Calculated values of density, band gap and mean nearest-neighbour distance for crystals of space group P-4m2

I ran r2SCAN+rVV10 calculations in the unnamed code for 8 crystals of space group P-4m2, and the table gives the density, band gap and mean nearest-neighbour distance that came out of them.

```
crystal     density (g/cm³)  band gap (eV)  mean nearest-neighbour distance (Å)
ZnCuO2                  5.8           0.00                               1.9508
Ga2PN                   5.0           0.00                               2.0980
ZnCdO2                  6.4           0.32                               2.0274
ZrTiCo2As2              7.4           1.25                               2.4465
Ti2Co2SbAs              7.4           1.28                               2.4577
ZrTiCo2P2               6.2           1.28                               2.3859
MgCdTe2                 4.8           2.01                               2.7948
MgMnSe2                 3.9           2.88                               2.5347
```

A larger band gap usually goes with a larger mean nearest-neighbour distance here. The tendency does not hold for ZnCdO2 and Ga2PN. The band gap of ZnCdO2 is 0.32 eV and that of Ga2PN is 0.00 eV, but the mean nearest-neighbour distance of ZnCdO2, 2.0274 Å, is smaller than the 2.0980 Å of Ga2PN.